Calculated with MACE-MPA-0 in MACE: formation energy, elastic constant C44, minimum optical phonon frequency and elastic constant C13 of 10 crystals that contain germanium.

```
crystal     structure  formation energy (eV/atom)  C44 (GPa)  min. optical phonon at Γ (cm⁻¹)  C13 (GPa)
MnFe2PtGe2       P3m1                     -0.1589      20.54                             44.4       18.8
Zn3GeO4        P4/mmm                     -1.1999      39.08                           -219.7      116.9
Pd6SiGe2        P-62m                     -0.6136      73.78                             61.0      140.1
GeSn2S3         P-3m1                     -0.3247      38.28                            -52.2       54.4
TaCoSi2Ge2        R3m                     -0.1643      95.40                             94.4      111.0
RbLaGe2O6      P4/mmm                     -2.1958     133.17                            110.7      112.7
TiTaGe2          R-3m                     -0.2462     106.44                            133.1      122.2
V2GeSnC2         P3m1                      0.3312      31.77                             60.8       80.7
BaCaZn2Ge2      P-6m2                     -0.4965      22.90                             63.5       28.0
Cu2GeSnO4       P-3m1                     -1.0299      19.90                            -58.2       89.2
```

Elastic constant C13 and elastic constant C44 tend to rise together. A higher elastic constant C13 usually comes with a higher elastic constant C44. The tendency does not always hold. For Pd6SiGe2, the elastic constant C13 is higher than for RbLaGe2O6 (140.1 GPa against 112.7 GPa), and still its elastic constant C44 is lower (73.78 GPa against 133.17 GPa). The table lists imaginary phonon frequencies as negative numbers. Any such value shows that the structure is not stable in this form.